### On the minimum optical phonon frequency and volume per atom of crystals of space group R3m

This section records the minimum optical phonon frequency and volume per atom calculated for 7 crystals of space group R3m. All values came from PBEsol calculations carried out in the unnamed code.

```
crystal,min. optical phonon at Γ (cm⁻¹),volume per atom (Å³)
HfMoC,164.0,13.891
Y2O3,105.5,14.884
InBAs2,55.0,20.362
GaIn4AsP4,35.0,24.864
GeSn4Te2S3,34.2,25.552
Si3Ge3Sn2C2,33.6,18.987
MgCdTe2,31.9,33.756
```

The largest volume per atom in the table was that of MgCdTe2 (33.756 Å³), and the smallest was that of HfMoC (13.891 Å³). Crystals with a larger volume per atom tended to have a lower minimum optical phonon frequency. One exception was GaIn4AsP4, whose volume per atom of 24.864 Å³ was larger than the 18.987 Å³ of Si3Ge3Sn2C2, while its minimum optical phonon frequency, 35.0 cm⁻¹, was higher than that of Si3Ge3Sn2C2, 33.6 cm⁻¹.

The calculations said nothing about whether all of these crystals could be made. Several of them had only been proposed on paper.